What you see in the table are the formation energy and band gap of 11 crystals of space group P-3m1, calculated with WC using GPAW. We didn't compute the mean atomic mass. It is set by the formula of each crystal. Band gaps calculated with WC are usually smaller than measured ones.

| crystal | formation energy (eV/atom) | mean atomic mass (u) | band gap (eV) |
|---|---|---|---|
| Ca2MgS3 | -1.97 | 33.44 | 2.367 |
| CuAgSb2 | 0.04 | 103.73 | 0.000 |
| Sc3C2Br | -0.99 | 39.80 | 0.448 |
| YSc2N3 | -1.96 | 36.81 | 0.000 |
| Ba2NaLiPd2H6 | -0.47 | 43.62 | 1.244 |
| SrAg2S2 | -0.92 | 73.50 | 0.695 |
| In3Pt2 | -0.50 | 146.92 | 0.000 |
| MgCd2F6 | -2.54 | 40.35 | 3.358 |
| SrAg2Te2 | -0.71 | 111.71 | 0.794 |
| YGa2N3 | -0.62 | 45.06 | 1.113 |
| CuAgSn2 | -0.04 | 102.21 | 0.000 |

Roughly speaking, the crystals that have the higher mean atomic mass are also the ones with the higher formation energy, though there are exceptions. SrAg2Te2 and Ba2NaLiPd2H6 go against the trend. SrAg2Te2 has the higher mean atomic mass of the two (111.71 u versus 43.62 u), but its formation energy of -0.71 eV/atom is lower than the -0.47 eV/atom we get for Ba2NaLiPd2H6. Take Sc3C2Br and MgCd2F6, with mean atomic mass values of 39.80 u and 40.35 u. Those are nearly the same, but the formation energy comes out as -0.99 eV/atom for Sc3C2Br and -2.54 eV/atom for MgCd2F6. Group the crystals into those that contain silver, 4 of them, and the others. The mean formation energy is -0.41 eV/atom for the first group and -1.29 eV/atom for the second. Of all the crystals here, CuAgSb2 has the highest formation energy, at 0.04 eV/atom, and MgCd2F6 has the lowest, at -2.54 eV/atom.